We calculated the distance to the site's neighbours and change in volume per atom of 15 point defects in crystals that contain barium with PBE, using VASP 6.6.1, and collected the results in the table.

| crystal | crystal structure | defect | mean distance to neighbours (Å) | change in volume (%) |
|---|---|---|---|---|
| BaTiH2Se2 | Pmm2 | Bi-doped, cell of 24 atoms | 2.8789 | 3.031 |
| BaNa4N2 | I4_1/amd | O-doped, cell of 28 atoms | 2.2374 | -0.035 |
| BaSrZrHfO6 | I-4 | Nb-doped, cell of 40 atoms | 2.0558 | -0.732 |
| BaReO3 | cubic perovskite | 12.5% Nb | 2.0172 | 0.608 |
| BaMg2Bi2 | P-3m1 | 8.33% In, +1.5% biaxial strain in the (0001) plane | 3.0857 | 0.155 |
| BaSrO2 | P4/mmm | Y-doped, cell of 32 atoms | 2.3852 | -3.519 |
| BaCa2SbN | P4/mmm | 25% O | 2.6141 | -0.727 |
| BaO | rock salt | Sr-doped, cell of 32 atoms | 2.6948 | -1.155 |
| BaZnSbF | P4/nmm | Li-doped, cell of 32 atoms | 2.8021 | 0.130 |
| BaSnO3 | cubic perovskite | 25% K | 3.0002 | -0.243 |
| BaPtP | P2_13 | 25% K | 3.6820 | -0.969 |
| Ba2NbRuO6 | P4/mmm | 8.33% N | 1.9777 | -0.045 |
| Ba2LaTaCu2O8 | P4/mmm | N-doped, cell of 28 atoms | 1.9811 | -0.574 |
| Ba2ZrHfO6 | P4/mmm | 16.7% Cl | 3.0258 | 27.567 |
| BaSrZn2Ge2 | P-6m2 | Y-doped, cell of 24 atoms | 3.4196 | -3.677 |

The largest distance to the site's neighbours in the table belongs to BaPtP with 25% K (3.6820 Å), the smallest to Ba2NbRuO6 with 8.33% N (1.9777 Å). Knowing the distance to the site's neighbours of a crystal here tells you little about its change in volume per atom.